The values in the table are the density of states near the Fermi level and substitution energy of 12 point defects in crystals that contain tungsten, each calculated with r2SCAN+rVV10 in the unnamed code.

| crystal | crystal structure | defect | DOS within 0.4 eV of the Fermi level (states/eV per atom) | substitution energy (eV) |
|---|---|---|---|---|
| Cr2WP3 | P-6m2 | Nb-doped, cell of 24 atoms | 0.50 | -0.8 |
| NbWSe4 | P-6m2 | Mo-doped, cell of 24 atoms | 0.38 | -0.5 |
| W2C | P-31m | Mo-doped, cell of 27 atoms | 0.53 | -0.2 |
| W2N3 | P6_3/mmc | As-doped, cell of 40 atoms | 0.30 | -0.2 |
| Ir3W | P6_3/mmc | Ru-doped, cell of 24 atoms | 0.50 | -0.1 |
| ReW3SeS7 | P3m1 | F-doped, cell of 36 atoms | 0.30 | 0.0 |
| WB2 | P6_3/mmc | Mn-doped, cell of 48 atoms | 0.26 | 0.7 |
| TaWMo2S8 | Pmm2 | Cl-doped, cell of 24 atoms | 0.30 | 0.7 |
| Nb4WMo3 | P4/mmm | Cr-doped, cell of 32 atoms | 0.70 | 0.8 |
| WSi2 | I4/mmm | Li-doped, cell of 27 atoms | 0.27 | 1.3 |
| NbW3Se8 | P-6m2 | As-doped, cell of 36 atoms | 0.33 | 1.6 |
| TaWSe2S2 | P3m1 | Sb-doped, cell of 24 atoms | 0.54 | 2.3 |

At one end of the range was Sb-doped TaWSe2S2, with a substitution energy of 2.3 eV. At the other was Nb-doped Cr2WP3, with -0.8 eV. In this table, the substitution energy and the density of states near the Fermi level showed no clear relation to each other.